Here we collect 12 crystals that contain titanium and their maximum zone-centre phonon frequency without LO shift, formation energy, longitudinal speed of sound and mean nearest-neighbour distance. Every value was calculated with SevenNet-l3i5, using SevenNet.

| crystal | structure | max. phonon at Γ, no LO shift (cm⁻¹) | formation energy (eV/atom) | longitudinal speed of sound (km/s) | mean nearest-neighbour distance (Å) |
|---|---|---|---|---|---|
| Mg4TiSiO8 | P3m1 | 887.7 | -2.7722 | 7.3 | 1.83 |
| TiTaVC3 | Imm2 | 685.1 | -0.6704 | 7.8 | 2.13 |
| TiAl2Mo3C2 | P3m1 | 622.9 | -0.3676 | 6.2 | 2.28 |
| BaSrTi2S6 | P4/mmm | 418.0 | -1.5833 | 5.7 | 2.60 |
| TiTaNbSi6 | P2 | 396.3 | -0.5345 | 6.5 | 2.56 |
| TiTaSi2Ge2 | F222 | 390.2 | -0.4193 | 5.8 | 2.61 |
| Ti2TaNbAl12 | Pmmm | 340.6 | -0.4068 | 6.2 | 2.72 |
| Ti4TaAlGa4 | C2/m | 310.6 | -0.4306 | 4.7 | 2.79 |
| TiAlCo2 | P4/mmm | 293.8 | -0.5970 | 6.4 | 2.53 |
| Ti3Co5 | Im-3m | 228.4 | -0.3684 | 5.4 | 2.52 |
| TiIr7 | Fm-3m | 191.3 | -0.3945 | 5.1 | 2.73 |
| YTi3N | Pm-3m | 170.5 | -0.5955 | 5.0 | 2.35 |

There is a rough trend that the longitudinal speed of sound is higher where the maximum zone-centre phonon frequency without LO shift is higher. BaSrTi2S6 and TiAlCo2 go the other way. Although the maximum zone-centre phonon frequency without LO shift of BaSrTi2S6 (418.0 cm⁻¹) is higher than that of TiAlCo2 (293.8 cm⁻¹), the longitudinal speed of sound of BaSrTi2S6 (5.7 km/s) is lower than that of TiAlCo2 (6.4 km/s). TiAl2Mo3C2 and TiTaNbSi6 also go against the trend: the maximum zone-centre phonon frequency without LO shift of TiAl2Mo3C2 is higher (622.9 cm⁻¹ against 396.3 cm⁻¹), yet its longitudinal speed of sound is lower (6.2 km/s against 6.5 km/s). The longitudinal speed of sound ranges from 4.7 km/s for Ti4TaAlGa4 up to 7.8 km/s for TiTaVC3.